### A table of surface energy and minimum direct gap for films with (001) faces

Here we collect the surface energy and minimum direct gap of 10 films with (001) faces. Every value was calculated with PBEsol, using FLEUR.

| crystal | crystal structure | film | surface energy (J/m²) | minimum direct gap (eV) |
|---|---|---|---|---|
| BaH2(001) | Pnma | 3.9 Å | 0.500 | 2.61 |
| ZnO(001) | rock salt | 4.3 Å | 0.759 | 2.31 |
| CsBr(001) | rock salt | 14.4 Å | 0.089 | 4.31 |
| PbSe(001) | rock salt | 18.3 Å | 0.245 | 0.67 |
| CsCl(001) | rock salt | 6.9 Å | 0.095 | 4.89 |
| NaH(001) | rock salt | 12.0 Å | 0.235 | 4.20 |
| LiCl(001) | rock salt | 7.7 Å | 0.182 | 6.00 |
| MgO(001) | rock salt | 16.8 Å | 1.008 | 3.83 |
| PbTe(001) | rock salt | 16.1 Å | 0.247 | 0.77 |
| KF(001) | rock salt | 5.3 Å | 0.188 | 5.46 |

No crystal here goes above the surface energy of MgO(001), which is 1.008 J/m², or below that of CsBr(001), which is 0.089 J/m². As a rule of thumb, the surface energy tends to be lower where the minimum direct gap is larger. There are exceptions. Not all crystals follow this pattern. The minimum direct gap is larger for MgO(001) (3.83 eV) than for PbSe(001) (0.67 eV), whereas the surface energy of MgO(001) (1.008 J/m²) is higher than that of PbSe(001) (0.245 J/m²). LiCl(001) is a further exception. Its minimum direct gap is larger than that of CsBr(001) (6.00 eV against 4.31 eV), yet its surface energy is higher than that of CsBr(001) (0.182 J/m² against 0.089 J/m²).